# On the lattice parameter b and effective electron mass of crystals of space group P1 that contain sulfur

For 15 crystals of space group P1 that contain sulfur, the table gives the lattice parameter b and effective electron mass as calculated with PBE in VASP 6.6.1.

| crystal | b (Å) | electron mass (mₑ) |
|---|---|---|
| BaSrLi2B6S12 | 8.73 | 1.705 |
| Mg5ZnHg2Se4S4 | 8.31 | 0.168 |
| Mg3Zn3Hg2Se4S4 | 8.23 | 0.130 |
| MgZn2HgSe2S2 | 8.18 | 0.117 |
| Zn4TeSeS2 | 8.07 | 0.122 |
| ScAgTeS | 7.55 | 0.903 |
| Hf2Sn2Te3Se4S | 7.22 | 0.697 |
| Hf2Sn2TeSe4S3 | 7.00 | 0.605 |
| Zn3CdHg2S6 | 6.98 | 0.106 |
| Zn3Cd2HgS6 | 6.97 | 0.127 |
| CsRbSb4S8 | 6.96 | 0.799 |
| Ga4Ag4TeSeS6 | 6.91 | 0.109 |
| Zr3HfS8 | 6.38 | 0.662 |
| SiGeTeS3 | 6.06 | 0.846 |
| SiGe3C2S2O2 | 5.79 | 0.437 |

Knowing the effective electron mass of a crystal here says little about its lattice parameter b. The mean effective electron mass is 0.128 mₑ for the 6 crystals that contain zinc and 0.751 mₑ for the others. The largest effective electron mass in the table belongs to BaSrLi2B6S12, the smallest effective electron mass to Zn3CdHg2S6.